Worked example on crystals of four elements: shear modulus and Debye temperature

Using CP2K with PBE+D3(BJ), the shear modulus and Debye temperature were calculated for each of 6 crystals of four elements, and the table records the results.

| crystal | structure | shear modulus (GPa) | elastic Debye temperature (K) |
|---|---|---|---|
| Al4SbAs2P | Pm | 39.81 | 383.13 |
| GaCu2BSe4 | I-4 | 33.69 | 304.03 |
| LiIn2CuTe4 | I-4 | 15.70 | 180.63 |
| CsRbGeF6 | F-43m | 6.91 | 166.60 |
| Cs5KTe2H2 | I4/mmm | 10.21 | 153.11 |
| CdHgTeS | P-4m2 | 10.00 | 134.38 |

Crystals with a higher shear modulus mostly had a higher Debye temperature as well, though the tendency was not strict. This did not hold for Cs5KTe2H2 and CsRbGeF6. Although the shear modulus was higher for Cs5KTe2H2 (10.21 GPa) than for CsRbGeF6 (6.91 GPa), the Debye temperature of Cs5KTe2H2 (153.11 K) was lower than that of CsRbGeF6 (166.60 K).